The table lists net spin moment per atom and density of states near the Fermi level for 14 crystals of three elements. All values were calculated with PBE in VASP.

```
crystal    structure  net moment per atom (μB)  DOS within 0.2 eV of the Fermi level (states/eV per atom)
Mn3Fe2Ni5     P4/mmm                       2.0                                                      0.945
Fe7NiN2       P4/mmm                       1.8                                                      0.936
Cr2BiP         P-6m2                       1.5                                                      0.539
Co3Ni2Pd       P-3m1                       1.1                                                      1.198
MnFeNi2         P4mm                       1.0                                                      1.376
NbMnBi2        P-3m1                       0.9                                                      0.542
Co3Ni2Cu2       I4mm                       0.8                                                      1.028
TaAlCo2       P4/mmm                       0.4                                                      0.740
AlCo4Si        P-6m2                       0.3                                                      1.513
La3MnBr3       Pm-3m                       0.2                                                      1.044
TiAl4W          F222                       0.2                                                      0.875
BaV2C2          P4mm                       0.1                                                      0.749
Nb3VN4         Pm-3m                       0.1                                                      0.561
Rb2IrF6        P-3m1                       0.1                                                      0.806
```

In this set, the density of states near the Fermi level does not follow the net spin moment per atom in any clear way. The 3 crystals that contain iron have a mean net spin moment per atom of 1.6 μB. The others average 0.5 μB.